Table of maximum zone-centre phonon frequency without LO shift and lattice parameter a: crystals of space group F-43m

For 15 crystals of space group F-43m, the maximum zone-centre phonon frequency without LO shift and lattice parameter a were calculated with r2SCAN using GPAW 26.7.0, and the table gives the results.

```
crystal	max. phonon at Γ, no LO shift (cm⁻¹)	a (Å)
Li2AlRh	449.22	5.975
Li2GaRh	436.10	5.956
Li2MgCd	336.29	6.755
ZnCd2Ge	105.03	6.815
Li2CuPb	354.16	6.401
LiMgAuSn	302.18	6.637
LiInPtSn	278.10	6.619
Li2AgSn	333.75	6.554
Sc2CuSn	200.64	6.829
Li2TlCd	295.83	6.785
Li2InNi	408.48	6.165
LiMgAgSn	303.67	6.689
Li2GaIr	442.50	5.955
Li2CuSn	381.68	6.274
Li2AlRu	454.82	5.967
```

Of all entries, Li2AlRu reaches the highest maximum zone-centre phonon frequency without LO shift (454.82 cm⁻¹) and ZnCd2Ge the lowest (105.03 cm⁻¹). Where the maximum zone-centre phonon frequency without LO shift is higher, the lattice parameter a is usually smaller.

Compare Li2MgCd with LiInPtSn: the maximum zone-centre phonon frequency without LO shift is 336.29 cm⁻¹ against 278.10 cm⁻¹, while the lattice parameter a is 6.755 Å against 6.619 Å, so Li2MgCd has the larger lattice parameter a despite the higher maximum zone-centre phonon frequency without LO shift. The 3 crystals that contain cadmium have a mean maximum zone-centre phonon frequency without LO shift of 245.72 cm⁻¹, the others one of 362.11 cm⁻¹.

Not all of these crystals are necessarily makeable, and calculations like these cannot tell. Some exist only on paper.